Results for crystals of space group P3m1: density, lattice parameter a and formation energy

For 7 crystals of space group P3m1, the density, lattice parameter a and formation energy were calculated with PBE+D3(BJ) in GPAW and are given below. The mean atomic mass follows directly from the composition and is not a calculated quantity.

| crystal | mean atomic mass (u) | density (g/cm³) | a (Å) | formation energy (eV/atom) |
|---|---|---|---|---|
| Al8Te2Se3S3 | 50.26 | 3.4 | 3.749 | -0.6141 |
| NbSn3SeS7 | 62.70 | 4.9 | 3.530 | -0.4467 |
| Ta2SeS3 | 89.51 | 7.8 | 3.357 | -1.0747 |
| NbWTe2S2 | 99.34 | 7.7 | 3.386 | -0.6134 |
| RhAsI | 101.58 | 7.6 | 3.777 | -0.2815 |
| PtSnTe2SeS | 113.34 | 8.0 | 3.946 | -0.3065 |
| Ta2PtWSe8 | 114.38 | 9.2 | 3.397 | -0.5056 |

RhAsI has the highest formation energy in the table (-0.2815 eV/atom), and Ta2SeS3 has the lowest formation energy (-1.0747 eV/atom). A higher formation energy mostly goes with a larger lattice parameter a. Ta2PtWSe8 and Al8Te2Se3S3 do not follow this: Ta2PtWSe8 has the higher formation energy (-0.5056 eV/atom against -0.6141 eV/atom), but its lattice parameter a is smaller (3.397 Å against 3.749 Å).